# Crystals that contain sulfur and their calculated transverse speed of sound, mean nearest-neighbour distance, formation energy and elastic constant C12

For 12 crystals that contain sulfur the table gives transverse speed of sound, mean nearest-neighbour distance, formation energy and elastic constant C12. The numbers were calculated with PET-OMAD-S, run in UPET.

```
crystal,structure,transverse speed of sound (km/s),mean nearest-neighbour distance (Å),formation energy (eV/atom),C12 (GPa)
CsLiS,P4/nmm,2.04,2.8252,-1.244,12.4
MgAl4CdS8,F-43m,3.08,2.4236,-1.122,72.5
PdS,P4_2/mmc,1.69,2.3094,-0.414,54.0
MgZn2CdS4,I-42m,2.48,2.3709,-0.915,56.3
MgHgS2,P6_3mc,1.74,2.4731,-0.797,51.7
ZnBeS2,I-42d,3.66,2.1574,-0.964,64.4
NaGaS2,I-42d,2.20,2.4012,-0.965,28.8
CuAsS2,P3m1,2.39,2.3004,-0.168,69.4
CaPbS2,P4/mmm,2.42,2.8939,-1.371,54.0
TaCu3S4,P-43m,2.18,2.3159,-0.630,16.1
MgZn3HgS5,R3m,2.30,2.3513,-0.794,47.5
Hg4TeSe2S,P3m1,1.26,2.6303,-0.161,41.5
```

The highest elastic constant C12 belongs to MgAl4CdS8, at 72.5 GPa, and the lowest elastic constant C12 to CsLiS, at 12.4 GPa. A higher transverse speed of sound usually comes with a higher elastic constant C12 here, with some exceptions. NaGaS2 breaks this: its transverse speed of sound is higher than that of PdS, 2.20 km/s against 1.69 km/s, yet its elastic constant C12 is lower, 28.8 GPa against 54.0 GPa.